### Poisson's ratio and mean nearest-neighbour distance of crystals of space group Imm2, calculated values

The table lists the Poisson's ratio and mean nearest-neighbour distance of 16 crystals of space group Imm2, calculated with MACE-MPA-0 in MACE 0.3.16.

\begin{tabular}{lrr}
\hline
crystal & Poisson's ratio & mean nearest-neighbour distance (Å) \\
\hline
Zr2Si3O10 & 0.357 & 1.71 \\
GeSn3C2 & 0.332 & 2.29 \\
Mg2Hg3Te5 & 0.328 & 2.84 \\
In3As2P & 0.323 & 2.61 \\
ZrTiVN3 & 0.321 & 2.12 \\
In3AsP2 & 0.320 & 2.60 \\
Zr3HfNbN5 & 0.319 & 2.25 \\
ZnAl2In2CdO8 & 0.317 & 2.00 \\
HfTiCrN3 & 0.307 & 2.10 \\
GaIn4Sb5 & 0.305 & 2.79 \\
Co3Tc & 0.303 & 2.50 \\
TaCrN2 & 0.293 & 2.11 \\
SiGeSn2O8 & 0.289 & 1.87 \\
ZrHfTiN3 & 0.285 & 2.21 \\
Ti3VSi4Ge4 & 0.282 & 2.65 \\
Ti3MoN2 & 0.281 & 2.05 \\
\hline
\end{tabular}

For these crystals, mean nearest-neighbour distance and Poisson's ratio vary largely independently of one another. The largest mean nearest-neighbour distance in the table belongs to Mg2Hg3Te5 (2.84 Å). The smallest belongs to Zr2Si3O10 (1.71 Å).